We calculate the net spin moment per atom and band gap of 17 crystals of three elements with PBE0 in VASP 6.6.1, and the table below gives the results. All structures have already been relaxed with PBEsol, and we use them as they are. Unlike the other columns, the mean atomic mass follows directly from the formula.

| crystal | structure | net moment per atom (μB) | mean atomic mass (u) | band gap (eV) |
|---|---|---|---|---|
| GdPtSb | half-Heusler | 2.33 | 158.0 | 1.4 |
| Ce2AsN | P3m1 | 0.50 | 92.3 | 1.7 |
| RbMnSb | P4/nmm | 0.00 | 87.4 | 2.4 |
| MnZnSe2 | P3m1 | 1.25 | 69.6 | 2.4 |
| PrClO | P4/nmm | 0.67 | 64.1 | 5.1 |
| Mn3Hg2O8 | C2/m | 0.69 | 53.4 | 3.4 |
| Rb2FeO4 | Cmcm | 0.29 | 41.5 | 4.0 |
| CsMnH3 | cubic perovskite | 0.00 | 38.2 | 3.6 |
| Rb2MnF6 | Fm-3m | 0.33 | 37.8 | 6.4 |
| Li2CoCl4 | Cmmm | 0.43 | 30.7 | 4.1 |
| Ni3SO6 | R3 | 0.20 | 30.4 | 4.2 |
| RbMnH3 | cubic perovskite | 0.00 | 28.7 | 4.0 |
| K2FeO4 | Cmcm | 0.29 | 28.3 | 3.9 |
| SmB3O6 | C2/c | 0.50 | 27.9 | 4.8 |
| K2MnF6 | Fm-3m | 0.33 | 27.5 | 6.4 |
| FePO4 | P3_121 | 0.83 | 25.1 | 4.8 |
| Na2MnF6 | Fm-3m | 0.33 | 23.9 | 6.3 |

No clear tendency connects net spin moment per atom and mean atomic mass in the table.